Debye temperature, elastic constant C12, formation energy and mean nearest-neighbour distance of crystals of space group I-4m2

The table below lists the Debye temperature, elastic constant C12, formation energy and mean nearest-neighbour distance of 10 crystals of space group I-4m2, all calculated with SevenNet-0 in SevenNet.

```
crystal     elastic Debye temperature (K)  C12 (GPa)  formation energy (eV/atom)  mean nearest-neighbour distance (Å)
AlIn2As2P                           263.1         34                      -0.318                               2.5399
Al2CuPSe2                           297.9         39                      -0.638                               2.4053
CoNiCuRu                            299.8        191                       0.205                               2.5588
InAgAu2                              72.7        103                      -0.138                               2.9656
Zn3Se2S                             268.5         33                      -0.745                               2.4303
Ga2CuPSe2                           257.7         40                      -0.469                               2.4045
HfTiSiGeO8                          553.6         93                      -2.682                               1.7630
In2CuPSe2                           227.4         31                      -0.380                               2.5121
La3Si2N3O4                          543.3        175                      -2.235                               2.1063
LaTaSi2O8                           471.7         68                      -2.869                               1.7542
```

Of all entries, HfTiSiGeO8 shows the highest Debye temperature (553.6 K). At the other end stands InAgAu2, with 72.7 K. There is a general tendency for the mean nearest-neighbour distance to decrease as the Debye temperature increases, with some departures from it. A case that does not fit is the comparison of CoNiCuRu (Debye temperature 299.8 K, mean nearest-neighbour distance 2.5588 Å) with Ga2CuPSe2 (Debye temperature 257.7 K, mean nearest-neighbour distance 2.4045 Å), where the higher Debye temperature is accompanied by a larger mean nearest-neighbour distance. The Debye temperature falls monotonically along Al2CuPSe2 297.9 K, Ga2CuPSe2 257.7 K, In2CuPSe2 227.4 K, in which only one element changes down the group. For the 3 entries that contain silicon, the Debye temperature averages 522.9 K. The corresponding mean for the other entries is 241.0 K.